# Crystals that contain hafnium compared by density of states near the Fermi level, formation energy and volume per atom

We start from 19 crystals that contain hafnium. For each of them the table gives the density of states near the Fermi level, formation energy and volume per atom, calculated at the OFR2 level with VASP 6.6.1.

```
crystal	structure	DOS within 0.2 eV of the Fermi level (states/eV per atom)	formation energy (eV/atom)	volume per atom (Å³)
HfWSi	Ima2	0.508	-0.4258	16.02
HfMoSi	Ima2	0.558	-0.5376	16.06
HfTe	NiAs type	0.322	-0.6600	22.68
Hf2Al3Rh	R-3m	0.731	-0.6981	16.39
Hf2Al3Ir	R-3m	0.576	-0.7366	16.37
Hf2AlC	R-3m	0.279	-0.7553	16.30
HfTe	WC type	0.121	-0.7588	22.86
Hf2InC	P6_3/mmc	0.250	-0.8358	17.30
Hf2NbN	Cmmm	0.492	-0.8993	16.11
ZrHf2N	Cmmm	0.441	-1.0786	17.31
Hf2InN	P6_3/mmc	0.351	-1.1874	16.41
Hf2TiMoN2	Amm2	0.512	-1.2113	13.55
Hf2TiTaN2	Amm2	0.403	-1.3221	13.91
ZrHf2TiN2	Amm2	0.431	-1.4073	14.58
HfTi2MoN4	Pmm2	0.486	-1.5660	10.04
ZrHfNb2N4	P3m1	0.290	-1.6452	11.09
HfTi2VN4	Pmm2	0.543	-1.7071	9.74
HfTi2TaN4	Pmm2	0.426	-1.7404	10.24
ZrHfTi2N4	Pmm2	0.288	-1.8712	10.58
```

Compare the formation energy with the volume per atom: where one is higher, the other is usually larger too. A counterexample is found in HfWSi and ZrHf2N: -0.4258 eV/atom against -1.0786 eV/atom in formation energy, so HfWSi has the higher formation energy, but 16.02 Å³ against 17.31 Å³ in volume per atom, so its volume per atom is smaller. A second exception is HfMoSi compared with Hf2InC: the formation energy of HfMoSi is higher (-0.5376 eV/atom against -0.8358 eV/atom), yet its volume per atom is smaller (16.06 Å³ against 17.30 Å³). Averaged over the 7 crystals that contain titanium, the volume per atom is 11.81 Å³. For the remaining crystals the average is 17.07 Å³.